The table below lists the band gaps of 11 crystals of space group Pc that contain germanium, calculated with r2SCAN in GPAW. Note on the columns: the mean atomic mass is obtained from the formula, not from the calculations.

| crystal | mean atomic mass (u) | band gap (eV) |
|---|---|---|
| PdPtSiGe | 101 | 0.0 |
| Zn2SiGeSb4 | 90 | 0.3 |
| TaNbW2Si6Ge2 | 80 | 0.0 |
| Cd2GeSnAsP3 | 73 | 0.0 |
| Ti2SiGe3 | 57 | 0.0 |
| Zn2GeSnN4 | 47 | 1.3 |
| Zn2SiGeP4 | 44 | 1.3 |
| ZnCdSiGeO6 | 37 | 2.9 |
| Zn2SiGeN4 | 36 | 3.2 |
| SiGeO4 | 27 | 5.1 |
| Mg2SiGeN4 | 26 | 4.1 |

For the 3 entries that contain nitrogen, the band gap averages 2.9 eV. For all other entries it averages 1.2 eV. A higher mean atomic mass mostly goes with a smaller band gap in this table. An exception: Zn2SiGeSb4 has a higher mean atomic mass than Ti2SiGe3 (90 u and 57 u), but the band gap of Zn2SiGeSb4, 0.3 eV, is larger than that of Ti2SiGe3, 0.0 eV.